Table of minimum direct gap, ionisation energy, electron affinity and surface energy relative to the bulk and H2 for films that contain silicon

The table below lists minimum direct gap, ionisation energy, electron affinity and surface energy relative to the bulk and H2 for 8 films that contain silicon, calculated with LDA in CP2K.

```
crystal,crystal structure,film,minimum direct gap (eV),ionisation energy (eV),electron affinity (eV),surface energy against bulk and H2 (J/m²)
Si3Sn(100),Pmma,"8.0 Å, H-capped",0.706,4.500,3.82,-0.04
Si3Ge(100),Fmm2,"11.7 Å, H-capped",0.906,4.392,3.59,0.07
SiGe(110),zinc blende,"15.7 Å, H-capped",0.823,4.222,3.42,0.06
Si2Ge3Sn(010),Imm2,"12.0 Å, H-capped",0.633,4.016,3.38,0.09
SiGe4(100),C2/m,"11.4 Å, H-capped",1.167,4.400,3.35,0.18
SiGe2Sn(110),I-42d,"6.3 Å, H-capped",1.479,4.519,3.07,0.16
SiGe5(100),I-4m2,"4.0 Å, H-capped",2.129,4.641,2.53,0.12
SiC(10-10),wurtzite,"10.7 Å, H-capped",3.062,4.910,2.24,-0.27
```

Crystals with a larger minimum direct gap tend to have a higher ionisation energy as well, though not in every case. For Si3Ge(100) and Si3Sn(100) the order is different: Si3Ge(100) has the larger minimum direct gap (0.906 eV versus 0.706 eV), while its ionisation energy (4.392 eV) is lower than that of Si3Sn(100) (4.500 eV). SiC(10-10) has the largest minimum direct gap here, at 3.062 eV, and Si2Ge3Sn(010) the smallest, at 0.633 eV.